The following table covers 11 films with (110) faces. The electron affinity, band gap and ionisation energy given there were calculated in GPAW with HSE06@PBE. The calculations used crystal structures that had previously been relaxed with r2SCAN.

| crystal | crystal structure | film | electron affinity (eV) | band gap (eV) | ionisation energy (eV) |
|---|---|---|---|---|---|
| C(110) | diamond | 3.8 Å, H-capped | 0.89 | 3.58 | 4.5 |
| LiCl(110) | rock salt | 8.9 Å | 1.37 | 6.26 | 7.6 |
| HfO2(110) | I4_1/amd | 8.4 Å | 2.08 | 5.48 | 7.6 |
| SiC(110) | zinc blende | 9.2 Å, H-capped | 2.69 | 2.99 | 5.7 |
| SiGe(110) | zinc blende | 5.9 Å, H-capped | 2.87 | 2.17 | 5.0 |
| ZnSe(110) | zinc blende | 11.9 Å | 3.66 | 2.68 | 6.3 |
| CdSe(110) | zinc blende | 6.6 Å | 3.96 | 2.23 | 6.2 |
| Cd3SeS2(110) | Cmc2_1 | 18.8 Å | 4.39 | 2.14 | 6.5 |
| CdHgS2(110) | Pmn2_1 | 14.6 Å | 4.65 | 1.70 | 6.3 |
| ZnO(110) | zinc blende | 11.3 Å | 4.69 | 2.72 | 7.4 |
| InAgS2(110) | Pna2_1 | 10.6 Å | 4.79 | 1.82 | 6.6 |

Crystals with a larger band gap tend, on the whole, to have a smaller electron affinity. This does not hold for ZnO(110) and SiGe(110). The band gap of ZnO(110) is larger, at 2.72 eV against 2.17 eV, but its electron affinity is larger, at 4.69 eV against 2.87 eV. Of the crystals in the table, 3 contain sulfur. Their mean band gap is 1.89 eV, while that of the others is 3.51 eV.